Calculations with r2SCAN in the unnamed plane-wave code gave the band gap, volume per atom and density of 6 crystals of space group R-3. These values are collected in the table. The mean atomic mass was worked out from the formula. The calculations did not produce it.

<table>
<tr><th>crystal</th><th>band gap (eV)</th><th>volume per atom (Å³)</th><th>density (g/cm³)</th><th>mean atomic mass (u)</th></tr>
<tr><td>OsBF6</td><td>0.0</td><td>9.55</td><td>6.85</td><td>39</td></tr>
<tr><td>AgReF6</td><td>0.0</td><td>13.08</td><td>6.48</td><td>51</td></tr>
<tr><td>CrF6</td><td>2.1</td><td>13.13</td><td>3.00</td><td>24</td></tr>
<tr><td>RbBiF6</td><td>3.9</td><td>16.73</td><td>5.07</td><td>51</td></tr>
<tr><td>CrSiTe3</td><td>0.7</td><td>29.32</td><td>5.24</td><td>93</td></tr>
<tr><td>Se</td><td>1.7</td><td>29.73</td><td>4.41</td><td>79</td></tr>
</table>

Crystals with a higher mean atomic mass mostly have a larger volume per atom as well. Check OsBF6 and CrF6 for yourself. OsBF6 has the higher mean atomic mass (39 u, against 24 u for CrF6), yet its volume per atom (9.55 Å³) is smaller than that of CrF6 (13.13 Å³).